# Band gaps of crystals of space group Cm

Calculations with PW91, performed in GPAW 26.7.0, provide the band gaps of the 13 crystals of space group Cm tabulated below. Structural relaxation had been performed separately, with PBEsol, before the values reported here were computed. The column for mean atomic mass requires no calculation, since it is determined by the chemical formula. The band gaps reported here are from PW91, which usually gives smaller values than measurement.

```
crystal,band gap (eV),mean atomic mass (u)
Y2HfTiO7,4.277,46.9
Al2SiGeO7,3.753,24.2
SrHfTa2O8,3.257,63.0
Ga2SiGeO7,3.118,32.0
In2SiGeO7,2.558,40.2
AlIn3O6,1.700,46.7
Zn3Al2GaIn3O12,1.693,40.8
Ta2BiPSe4O4,1.501,81.8
AlGa2InS6,1.396,47.4
Al3Ga2BSb6,0.711,80.1
Al3Ga2InSb6,0.391,88.8
CaInTlN2,0.331,77.5
HfCu,0.000,121.0
```

- As a rule, though not without exceptions, a higher mean atomic mass is accompanied by a smaller band gap.
- Against this tendency, SrHfTa2O8 has a higher mean atomic mass than Zn3Al2GaIn3O12 (63.0 u and 40.8 u) but a larger band gap (3.257 eV and 1.693 eV).
- The sequence Al2SiGeO7 3.753 eV, Ga2SiGeO7 3.118 eV, In2SiGeO7 2.558 eV follows one element down its group while the other elements stay the same. Over this sequence the band gap goes down at each step.